In this section we compare 11 crystals that contain tungsten. With HSEsol in VASP 6.6.1, we calculate their band gaps, which the table lists. For the geometry, we rely on a prior relaxation with r2SCAN. Unlike the other columns, the mean atomic mass is not a calculated result but follows from the formula.

<table>
<tr><th>crystal</th><th>band gap (eV)</th><th>mean atomic mass (u)</th></tr>
<tr><td>InW6Sn (Pm-3)</td><td>0.00</td><td>167</td></tr>
<tr><td>W2MoSe9 (P-3m1)</td><td>0.00</td><td>98</td></tr>
<tr><td>WS3 (P6/mmm)</td><td>0.00</td><td>70</td></tr>
<tr><td>WS3 (ReO3 type)</td><td>0.00</td><td>70</td></tr>
<tr><td>W2S3O3 (Fmmm)</td><td>0.00</td><td>64</td></tr>
<tr><td>HfWO5 (Pm)</td><td>1.57</td><td>63</td></tr>
<tr><td>YWN3 (C2/c)</td><td>3.30</td><td>63</td></tr>
<tr><td>Sr2NiWO6 (I4/m)</td><td>3.82</td><td>51</td></tr>
<tr><td>NiWO4 (P2/c)</td><td>3.23</td><td>51</td></tr>
<tr><td>WMoO6 (Cmmm)</td><td>1.16</td><td>47</td></tr>
<tr><td>TiV2WO8 (P2)</td><td>1.72</td><td>38</td></tr>
</table>

The band gap and the mean atomic mass mostly move in opposite directions: a larger band gap usually comes with a lower mean atomic mass. Compared with WMoO6, YWN3 goes against the trend. It has a larger band gap, 3.30 eV instead of 1.16 eV, and still its mean atomic mass of 63 u is higher than the 47 u of WMoO6. If we split the table, the 3 crystals that contain sulfur reach a mean band gap of 0.00 eV, and the rest reach 1.85 eV.